### Lattice parameter a, formation energy and lattice parameter b of crystals of space group Ama2 that contain tungsten

Below are 8 crystals of space group Ama2 that contain tungsten. For each one, the table shows the lattice parameter a, formation energy and lattice parameter b that come out of our PBEsol calculations in VASP 6.6.1.

<table>
<tr><th>crystal</th><th>a (Å)</th><th>formation energy (eV/atom)</th><th>b (Å)</th></tr>
<tr><td>ReW2Mo</td><td>5.004</td><td>0.0195</td><td>7.040</td></tr>
<tr><td>TiW3</td><td>5.041</td><td>0.0514</td><td>7.068</td></tr>
<tr><td>W3Mo</td><td>5.020</td><td>0.0897</td><td>7.080</td></tr>
<tr><td>WMo</td><td>5.003</td><td>0.0876</td><td>7.107</td></tr>
<tr><td>NbW3</td><td>5.075</td><td>0.0915</td><td>7.162</td></tr>
<tr><td>TaW3</td><td>5.059</td><td>0.0515</td><td>7.171</td></tr>
<tr><td>Ta2PtW</td><td>5.094</td><td>−0.2870</td><td>7.211</td></tr>
<tr><td>Fe3RuW2</td><td>7.728</td><td>0.0078</td><td>8.154</td></tr>
</table>

If we scan the lattice parameter b column, Fe3RuW2 comes out on top and ReW2Mo ends up at the bottom. When the lattice parameter b goes up, the lattice parameter a mostly goes up with it. Compare WMo with TiW3. With 7.107 Å against 7.068 Å, WMo has the larger lattice parameter b, yet its lattice parameter a of 5.003 Å comes out smaller than the 5.041 Å we find for TiW3.